Calculated formation energy and volume per atom for crystals of space group P2/m

For 9 crystals of space group P2/m, formation energy and volume per atom were computed using PBE in SIESTA, and the results are collected below.

| crystal | formation energy (eV/atom) | volume per atom (Å³) |
|---|---|---|
| Sr4ZrHf2SnO12 | -3.16 | 14.066 |
| HfW3O8 | -2.18 | 11.775 |
| GaInCd4O6 | -1.20 | 13.489 |
| GaCd4AgO6 | -1.14 | 12.950 |
| Al3CoNi2 | -0.62 | 12.012 |
| Al3Pt | -0.36 | 16.667 |
| Rb2Cd8As3P3 | -0.24 | 27.073 |
| Rb2Cd8AsP5 | -0.23 | 26.351 |
| NiPtMo2 | 0.02 | 14.579 |

Of all entries, NiPtMo2 has the highest formation energy (0.02 eV/atom) and Sr4ZrHf2SnO12 the lowest (-3.16 eV/atom). Crystals with a larger volume per atom mostly have a higher formation energy as well, though not in every case.

Compare Sr4ZrHf2SnO12 with Al3CoNi2. The volume per atom of Sr4ZrHf2SnO12 is 14.066 Å³, that of Al3CoNi2 12.012 Å³, and yet the formation energy of Sr4ZrHf2SnO12 (-3.16 eV/atom) is lower than that of Al3CoNi2 (-0.62 eV/atom). The 4 crystals that contain oxygen have a mean formation energy of -1.92 eV/atom. The others average -0.29 eV/atom.

Usually PBE overestimates volumes a little, so the densities are a little low.